### Results on formation energy, volume per atom and density for crystals of space group R-3m that contain sulfur

For 9 crystals of space group R-3m that contain sulfur, the formation energy, volume per atom and density have been calculated with PBEsol, using VASP 6.6.1. The results are collected in the table below.

| crystal | formation energy (eV/atom) | volume per atom (Å³) | density (g/cm³) |
|---|---|---|---|
| TiSn3S8 | -0.604 | 22.219 | 4.113 |
| Zr2TeS3 | -1.387 | 24.306 | 4.625 |
| NaLuS2 | -1.848 | 21.160 | 5.141 |
| LaTlS2 | -1.502 | 28.014 | 6.037 |
| Ge2Pb3S5 | -0.413 | 22.879 | 6.729 |
| CaPb3Se2S2 | -0.908 | 26.420 | 6.943 |
| InCo3SnS2 | -0.464 | 15.030 | 7.489 |
| CdPb3Se2S2 | -0.523 | 25.414 | 7.809 |
| Tl2CS | 0.908 | 18.639 | 10.086 |

A higher density is, for the most part, accompanied by a higher formation energy. This does not hold for LaTlS2 and TiSn3S8. The density is 6.037 g/cm³ for LaTlS2 and 4.113 g/cm³ for TiSn3S8, while the formation energy is -1.502 eV/atom and -0.604 eV/atom, so the formation energy of LaTlS2 is lower. The values of formation energy are bounded by those of Tl2CS and NaLuS2, at 0.908 eV/atom and -1.848 eV/atom respectively.